Band gaps of crystals that contain gallium

This section reports the band gaps of 10 crystals that contain gallium. The values were computed at the r2SCANh level using the unnamed code. Structural relaxation preceded these calculations and was done with PBE. Mean atomic masses are taken from the formula of each crystal.

```
crystal              mean atomic mass (u)  band gap (eV)
GaInAs2 (R3m)                        83.6           0.31
GaAlAs2 (Cm)                         61.6           1.75
Al5GaAs3P3 (P31m)                    43.5           2.17
ScGaN2 (R-3m)                        35.7           2.59
La2GaFeO6 (R-3)                      49.9           2.88
AlGaIn2O6 (R3)                       42.2           3.33
ScGaIn2O6 (R3)                       44.0           3.58
Sc2Al4GaInO12 (P-1)                  28.7           3.60
GaAlN2 (Cm)                          31.2           3.96
ScAl2GaO6 (P2_1/c)                   26.5           4.13
```

The band gap ranges from 0.31 eV for GaInAs2 to 4.13 eV for ScAl2GaO6. In general, the mean atomic mass falls as the band gap rises, though not in every case. The tendency does not hold for ScGaIn2O6 and ScGaN2. Of the two, ScGaIn2O6 has the larger band gap, at 3.58 eV compared with 2.59 eV. Its mean atomic mass, however, is higher: 44.0 u compared with 35.7 u. Averaged over the 3 crystals that contain arsenic, the band gap is 1.41 eV. The remaining crystals average 3.44 eV.